Using rev-vdW-DF2 in VASP, we computed the defect formation energy and maximum shift of a host atom of 15 point defects in crystals that contain molybdenum. The table summarizes what came out.

| crystal | crystal structure | defect | defect formation energy (eV) | max. shift of a host atom (Å) |
|---|---|---|---|---|
| MoTeSe | P-6m2 | Mo interstitial, cell of 25 atoms | 2.985 | 1.11 |
| Mo2TeS3 | P3m1 | Mo vacancy (next to 3 S and 3 Te), cell of 23 atoms | 3.745 | 0.15 |
| Mo2Te2SeS | P3m1 | Te vacancy (site 2 of 2), cell of 23 atoms | 2.337 | 0.09 |
| ZrMoTe2Se2 | Pm | Se-on-Te antisite (3-fold site), cell of 24 atoms | -0.513 | 0.15 |
| MoTeS | P-3m1 | Te-on-Mo antisite, +3% biaxial strain in the (0001) plane, cell of 24 atoms | 4.019 | 0.32 |
| TaMoSe4 | P-6m2 | Mo-on-Se antisite (next to 3 Ta), cell of 24 atoms | 3.725 | 0.28 |
| TiMoTe4 | P-6m2 | Mo vacancy, cell of 23 atoms | 2.954 | 0.07 |
| WMoO4 | P-6m2 | W vacancy, +2% biaxial strain in the (0001) plane, cell of 23 atoms | 5.091 | 0.15 |
| WMo3Te3Se5 | P3m1 | Se-on-Te antisite (site 1 of 3), cell of 36 atoms | -0.838 | 0.05 |
| CrMoSe2S2 | P3m1 | Cr vacancy, cell of 23 atoms | 4.070 | 0.20 |
| WMo3Te8 | Pmm2 | H interstitial, cell of 25 atoms | 0.550 | 0.16 |
| Mo2Se3S | P3m1 | Se-on-S antisite, cell of 24 atoms | 0.483 | 0.03 |
| WMoTe4 | P-6m2 | Mo-on-W antisite, −1.5% biaxial strain in the (0001) plane, cell of 24 atoms | -0.624 | 0.01 |
| WMoTe3S | P3m1 | Mo-on-W antisite, cell of 24 atoms | -0.473 | 0.01 |
| Mo2Te3S | P3m1 | Mo vacancy (next to 6 Te), cell of 23 atoms | 2.833 | 0.10 |

The defect formation energy spans a range from -0.838 eV for the Se-on-Te antisite in WMo3Te3Se5 up to 5.091 eV for the W vacancy in WMoO4. Sorting by defect formation energy and by maximum shift of a host atom gives broadly similar orders, since crystals with a higher defect formation energy tend to have a larger maximum shift of a host atom. A counterexample: the W vacancy in WMoO4 (defect formation energy 5.091 eV, maximum shift of a host atom 0.15 Å) and the Mo interstitial in MoTeSe (defect formation energy 2.985 eV, maximum shift of a host atom 1.11 Å). The defect formation energy of the W vacancy in WMoO4 is higher, yet its maximum shift of a host atom is smaller.